## Results for crystals that contain silver, elastic constant C13, density, elastic constant C11 and maximum zone-centre phonon frequency without LO shift

For 16 crystals that contain silver I computed the elastic constant C13, density, elastic constant C11 and maximum zone-centre phonon frequency without LO shift with PET-OMat-S in UPET, and the results are collected in the table below.

```
crystal     structure  C13 (GPa)  density (g/cm³)  C11 (GPa)  max. phonon at Γ, no LO shift (cm⁻¹)
Li2AgN         P4/mmm      18.68             3.52         90                                   654
AlAgHg2S4       I-42m      48.05             5.70         71                                   401
VAgP2            R-3m      53.61             5.93        129                                   376
NbAl2Co8Ag       P3m1     110.87             8.08        243                                   369
LiAg2           P-3m1      32.12             7.30         98                                   359
LiAl2AgTe4        I-4      28.32             4.55         47                                   319
LiAgCl2          P3m1      22.49             3.17         27                                   316
Co2Ag          I4/mmm     111.19             9.42        205                                   241
Sr2AgAuP2       P-6m2      30.85             6.34        132                                   231
BaAlAg2          R-3m      19.29             5.76         79                                   229
NiAg         I4_1/amd     115.22             9.78        139                                   219
CuAgPdSn          R3m      69.69             9.81        146                                   181
CuAg3          I4/mmm      87.13             9.81        103                                   172
Ga3Ag2          P-3m1      55.01             7.27         80                                   165
Ag5Sn             R32      57.99             9.71        103                                   152
AgAu4PdSn2        R3m      79.14            13.47        122                                   127
```

There is a general tendency for the maximum zone-centre phonon frequency without LO shift to be lower where the density is higher, with some exceptions. One pair that goes against the trend is NbAl2Co8Ag and BaAlAg2. The density is 8.08 g/cm³ for NbAl2Co8Ag and 5.76 g/cm³ for BaAlAg2, while the maximum zone-centre phonon frequency without LO shift is 369 cm⁻¹ and 229 cm⁻¹, so the maximum zone-centre phonon frequency without LO shift of NbAl2Co8Ag is higher despite its higher density. Of all the entries, Li2AgN shows the highest maximum zone-centre phonon frequency without LO shift (654 cm⁻¹) and AgAu4PdSn2 the lowest (127 cm⁻¹).